## Point defects in crystals that contain selenium compared by outward shift of the neighbours, maximum shift of a host atom and maximum gap near the Fermi level

The 14 point defects in crystals that contain selenium in the table below are compared by their outward shift of the neighbours, maximum shift of a host atom and maximum gap near the Fermi level. Every entry is a calculated value, obtained with PBE+D3(BJ) as implemented in GPAW 26.7.0.

| crystal | crystal structure | defect | mean outward shift of neighbours (Å) | max. shift of a host atom (Å) | max. gap near the Fermi level (eV) |
|---|---|---|---|---|---|
| Mo2SeS3 | Pmn2_1 | S vacancy (site 2 of 3), cell of 23 atoms | 0.0 | 0.05 | 0.297 |
| W3MoSe4S4 | Pm | Se-on-W antisite (site 1 of 3), cell of 24 atoms | 0.1 | 0.15 | 0.300 |
| WMoSe2S2 | P3m1 | S vacancy (site 2 of 4), cell of 35 atoms | 0.0 | 0.09 | 0.304 |
| GaIn3Se4 | P3m1 | In-on-Ga antisite (site 2 of 2), cell of 48 atoms | 0.1 | 0.15 | 0.335 |
| Ga7InSe7S | P3m1 | Se vacancy (site 4 of 7), cell of 47 atoms | -0.4 | 0.37 | 0.377 |
| Ga3InSe4 | P3m1 | Ga vacancy (site 3 of 3), cell of 31 atoms | -0.4 | 0.84 | 0.432 |
| Ga4Se3S | P3m1 | S vacancy, −2.4% biaxial strain in the (0001) plane, cell of 31 atoms | -0.2 | 0.19 | 0.436 |
| Ga2TeSe | R3m | Ga vacancy (next to 1 Ga and 3 Te), cell of 27 atoms | -0.7 | 1.46 | 0.453 |
| Ga2SeS | P3m1 | S vacancy (site 4 of 4), cell of 47 atoms | -0.3 | 0.32 | 0.518 |
| WMoSe4 | P-6m2 | Se vacancy (next to 3 W), cell of 23 atoms | -0.1 | 0.10 | 0.539 |
| Ga4TeSeS2 | P3m1 | Te-on-S antisite (site 1 of 2), cell of 32 atoms | 0.1 | 0.11 | 0.544 |
| Al2SeS | R3m | Al-on-S antisite, cell of 28 atoms | 0.4 | 0.54 | 0.556 |
| GaSe | P6_3/mmc | Ga vacancy, cell of 31 atoms | -0.6 | 1.67 | 0.595 |
| W2MoSe2S4 | P3m1 | Mo-on-W antisite (site 1 of 2), cell of 36 atoms | 0.0 | 0.01 | 0.676 |

In this table, the maximum shift of a host atom and the maximum gap near the Fermi level show no clear relation to each other. Of all the entries, the Mo-on-W antisite in W2MoSe2S4 shows the largest maximum gap near the Fermi level and the S vacancy in Mo2SeS3 the smallest: 0.676 eV against 0.297 eV.